For 19 crystals that contain selenium, the band gaps were calculated with LAK in VASP 6.6.1. The results are given in the following table. Structural relaxation was carried out in advance with PBE, not with the method used for the values reported here. It should be kept in mind that the mean atomic mass follows from the composition and was not calculated.

```
crystal              band gap (eV)  mean atomic mass (u)
Mg6Se5S (P3m1)               3.685                    48
Zn3Cd3Se5S (P3m1)            1.511                    80
ZnCd5Se5S (Pm)               1.314                    88
Sn2Pb4TeSeS4 (Amm2)          1.235                   117
MgPb2SeS2 (P3m1)             1.204                    97
Cd2TeSe (P-4m2)              1.081                   108
Pb3TeSe2 (C2/c)              1.079                   151
Cd2TeSe (P3m1)               0.844                   108
Mg3ZnSe2S2 (I4/mmm)          0.832                    45
AgSe (Pnma)                  0.803                    93
Ge3SnSe2S2 (Imm2)            0.731                    70
SnPb2Se3 (P-3m1)             0.643                   128
Ge2SeS (R-3m)                0.220                    64
MgPbSeS (P4/mmm)             0.151                    86
LaTiSeO2 (P4/mmm)            0.000                    60
CdW6PbSe6 (P-6)              0.000                   135
Cu2AuAsSe2S2 (Cmm2)          0.000                    78
InCuSe2 (Amm2)               0.000                    84
Sn2Pb2TeSeS2 (Pmm2)          0.000                   115
```

For the 4 crystals in the table that contain magnesium, the mean band gap amounts to 1.468 eV. The remaining crystals average 0.631 eV. No clear relation between mean atomic mass and band gap is apparent in this table.